### Bulk modulus and Debye temperature for a set of crystals that contain cadmium

This table records the bulk modulus and Debye temperature calculated for 14 crystals that contain cadmium. LAMMPS 22 Jul 2025 was used with Stillinger-Weber throughout.

| crystal | bulk modulus (GPa) | elastic Debye temperature (K) |
|---|---|---|
| Zn2Cd4SeS5 (P3m1) | 72 | 322.6 |
| CdZnS2 (P-4m2) | 74 | 321.5 |
| Zn5CdTe2Se3S (Cm) | 73 | 280.2 |
| ZnCd3Se3S (R3m) | 59 | 278.1 |
| Zn4CdTe2Se2S (Cm) | 73 | 278.0 |
| Cd6Se5S (P3m1) | 55 | 265.6 |
| Zn5CdTe3Se3 (Cm) | 66 | 256.2 |
| Cd4TeSe2S (Cm) | 52 | 247.6 |
| Cd4TeSe2S (Pm) | 52 | 247.4 |
| Cd2TeS (P3m1) | 49 | 235.4 |
| ZnCd3Te3S (Amm2) | 50 | 212.1 |
| Zn2CdHgTe2Se2 (Pc) | 54 | 210.4 |
| Zn3Cd2Te5 (R3m) | 49 | 201.5 |
| Cd5Te4Se (I-4m2) | 45 | 199.2 |

Of the crystals in the table, CdZnS2 had the highest bulk modulus, at 74 GPa, and Cd5Te4Se the lowest, at 45 GPa. Where the bulk modulus was higher, the Debye temperature was usually higher too. One counterexample was Zn2CdHgTe2Se2, whose bulk modulus of 54 GPa was higher than that of Cd2TeS, at 49 GPa. Its Debye temperature, 210.4 K, was nevertheless lower than the 235.4 K found for Cd2TeS. Similar bulk moduli did not mean similar Debye temperatures. Cd6Se5S and Zn2CdHgTe2Se2 had bulk moduli of 55 GPa and 54 GPa but Debye temperatures of 265.6 K and 210.4 K. Splitting the table into the 9 crystals that contain zinc and the rest gave mean bulk moduli of 63 GPa and 51 GPa.